The table lists the Debye temperature and bulk modulus of 6 crystals that contain palladium, calculated with rVV10 in the unnamed code.

```
crystal  structure  elastic Debye temperature (K)  bulk modulus (GPa)
HfPdTe4       P2/m                         144.15                37.4
PdSe2         Pbca                         185.88                82.2
PdSe2         Pa-3                         191.00                82.5
PdTe2         Pa-3                         193.08                70.5
PdSeS       P2_1/c                         227.33                43.9
PdS2          Pbca                         271.20                47.9
```

In this set, the Debye temperature is no guide to the bulk modulus. HfPdTe4 sits at the bottom in bulk modulus with 37.4 GPa. PdSe2 (Pa-3) sits at the top with 82.5 GPa. The 3 crystals that contain selenium have a mean bulk modulus of 69.5 GPa, the others one of 51.9 GPa.